Crystals that contain manganese: mean nearest-neighbour distance and density

Here are 10 crystals that contain manganese with their mean nearest-neighbour distance and density. These values come from vdW-DF-cx calculations run in SIESTA. The mean atomic mass is listed for reference. It is fixed by the composition, not computed.

| crystal | structure | mean nearest-neighbour distance (Å) | mean atomic mass (u) | density (g/cm³) |
|---|---|---|---|---|
| HfMnBr2O2 | Pmm2 | 2.254 | 70.9 | 5.8 |
| Mn3InAuO8 | Cm | 1.928 | 46.5 | 6.9 |
| Mn2NiPt | Pmmm | 2.565 | 90.9 | 11.3 |
| MnZn | CsCl type | 2.571 | 60.2 | 7.6 |
| Mn2SbCl | P4mm | 2.485 | 66.8 | 5.1 |
| MnCl2 | C2/m | 2.510 | 41.9 | 3.2 |
| ZrMn4Al8 | I4/mmm | 2.550 | 40.5 | 4.8 |
| Ba2MnWO6 | Fm-3m | 2.155 | 60.9 | 7.4 |
| TiMnBr2O2 | Pmm2 | 2.166 | 49.1 | 4.4 |
| Mn6CoMo | P-6m2 | 2.441 | 60.6 | 9.1 |

If you compare the mean nearest-neighbour distance column with the density column, there is no clear pattern between them in this set. Although Mn2NiPt and MnZn nearly match in mean nearest-neighbour distance (2.565 Å, 2.571 Å), their density values of 11.3 g/cm³ and 7.6 g/cm³ are clearly apart. If you sort by mean nearest-neighbour distance, MnZn comes out on top with 2.571 Å and Mn3InAuO8 at the bottom with 1.928 Å.